**Volume per atom, band gap, formation energy and density for a set of crystals that contain selenium**

The table below holds the volume per atom, band gap, formation energy and density for 10 crystals that contain selenium. All values are computed with r2SCAN+rVV10 in VASP 6.6.1.

\begin{tabular}{lrrrr}
\hline
crystal & volume per atom (Å³) & band gap (eV) & formation energy (eV/atom) & density (g/cm³) \\
\hline
ReSeS (P-6m2) & 19.38 & 0.000 & -0.2559 & 8.490 \\
Al3AsSeS2 (Cm) & 20.71 & 0.000 & -0.4251 & 3.424 \\
As4SeS (P-3m1) & 21.77 & 0.000 & -0.0264 & 5.222 \\
PdReTe2Se2 (Pm) & 22.78 & 0.000 & -0.1054 & 8.573 \\
HfTaSe3S (P3m1) & 22.99 & 0.000 & -1.2927 & 7.564 \\
Mg4TeSe2S (I-42m) & 26.65 & 3.052 & -1.3894 & 3.231 \\
Sc2Ge3Te4Se2 (R3m) & 26.86 & 0.000 & -0.6711 & 5.487 \\
Pb2SeS (Amm2) & 27.21 & 1.161 & -0.6604 & 8.015 \\
Sb2TeSeS (R3m) & 27.93 & 0.545 & -0.2519 & 5.734 \\
Pb2TeSe (Pmn2\_1) & 31.96 & 0.733 & -0.5631 & 8.066 \\
\hline
\end{tabular}

I see a tendency for crystals with a larger volume per atom to have a larger band gap too, with some exceptions. Against this tendency, the band gap of Sb2TeSeS (0.545 eV) is smaller than that of Mg4TeSe2S (3.052 eV), although Sb2TeSeS has a larger volume per atom (27.93 Å³ against 26.65 Å³). For the 5 crystals that contain tellurium, the volume per atom averages 27.24 Å³, against 22.41 Å³ for the remaining ones.